Below are the density, band gap and volume per atom of 7 crystals that contain bromine, each calculated with PBEsol using CP2K 2026.2. I expect these band gaps to be smaller than measured ones, as is usual with PBEsol. Whether each crystal here can actually be made is beyond what these calculations show. Some exist only on paper.

```
crystal      structure  density (g/cm³)  band gap (eV)  volume per atom (Å³)
Cu2H3BrO3         R-3m             4.31          0.000                  11.1
AgBr         rock salt             6.64          0.276                  23.5
KH2BrCl2O           Pc             1.95          2.215                  25.3
Rb2SeBr6         Fm-3m             4.17          1.379                  32.3
Cs2TeBrCl5        I4mm             3.65          2.316                  32.9
Cs2SeBr6         Fm-3m             4.41          1.550                  34.5
Rb12IBr10Cl       C2/m             3.95          3.594                  34.8
```

I see a tendency for a larger volume per atom to go with a larger band gap. It is not without exceptions. Rb2SeBr6 and KH2BrCl2O do not fit the tendency. With 32.3 Å³ against 25.3 Å³, Rb2SeBr6 has the larger volume per atom, while its band gap of 1.379 eV is smaller than the 2.215 eV of KH2BrCl2O. I note that Cs2SeBr6 and Rb12IBr10Cl are close in volume per atom, 34.5 Å³ versus 34.8 Å³, yet far apart in band gap, 1.550 eV versus 3.594 eV.